In the table that follows, each of 11 point defects in crystals that contain arsenic is listed with its defect formation energy, maximum shift of a host atom and outward shift of the neighbours, as calculated in GPAW with PBEsol.

| crystal | crystal structure | defect | defect formation energy (eV) | max. shift of a host atom (Å) | mean outward shift of neighbours (Å) |
|---|---|---|---|---|---|
| GaAs | wurtzite | Ga-on-As antisite, cell of 36 atoms | 2.516 | 0.06 | -0.012 |
| BAsC2 | Pmm2 | C-on-B antisite, +1% biaxial strain in the (100) plane, cell of 32 atoms | 2.610 | 0.06 | -0.063 |
| Al5As4P | R3m | P-on-As antisite (site 3 of 4), cell of 40 atoms | -0.268 | 0.07 | -0.057 |
| Al2SbAs | Cm | As-on-Sb antisite (site 3 of 3), cell of 24 atoms | -0.675 | 0.13 | -0.123 |
| AlAs | Pa-3 | As-on-Al antisite, cell of 32 atoms | 1.957 | 0.31 | 0.027 |
| NaMnAs | P4/nmm | Na-on-As antisite, cell of 24 atoms | 4.068 | 0.35 | -0.069 |
| YScTa2Ga4As4 | C222 | As vacancy (14-fold site), cell of 23 atoms | 1.898 | 0.41 | -0.051 |
| GaInAs2 | P3m1 | As vacancy (next to 1 Ga and 3 In), cell of 35 atoms | 1.720 | 0.49 | -0.244 |
| Ga3In2As5 | Imm2 | In vacancy, cell of 29 atoms | 2.986 | 0.50 | -0.419 |
| In4AsP3 | R3m | In vacancy (site 3 of 4), +1% biaxial strain in the (0001) plane, cell of 31 atoms | 3.952 | 0.52 | -0.229 |
| GeAsSe | – | Ge vacancy (site 1 of 2), sheet, cell of 23 atoms | 2.172 | 0.91 | -0.578 |

If we split the table, the 3 crystals that contain aluminium come to a mean maximum shift of a host atom of 0.17 Å, and the remaining ones to 0.41 Å. The outward shift of the neighbours and the maximum shift of a host atom tend to move in opposite directions: where the outward shift of the neighbours is larger, the maximum shift of a host atom is usually smaller. The As-on-Al antisite in AlAs and the C-on-B antisite in BAsC2 go against this tendency. The As-on-Al antisite in AlAs has the larger outward shift of the neighbours (0.027 Å against -0.063 Å), yet its maximum shift of a host atom is larger: 0.31 Å against 0.06 Å. A second exception appears when the As vacancy in YScTa2Ga4As4 is compared with the As-on-Sb antisite in Al2SbAs. The As vacancy in YScTa2Ga4As4 has the larger outward shift of the neighbours (-0.051 Å against -0.123 Å), yet its maximum shift of a host atom of 0.41 Å is larger than the 0.13 Å found for the As-on-Sb antisite in Al2SbAs.

We treat the defects as neutral and take their energies for atoms exchanged with the pure elements.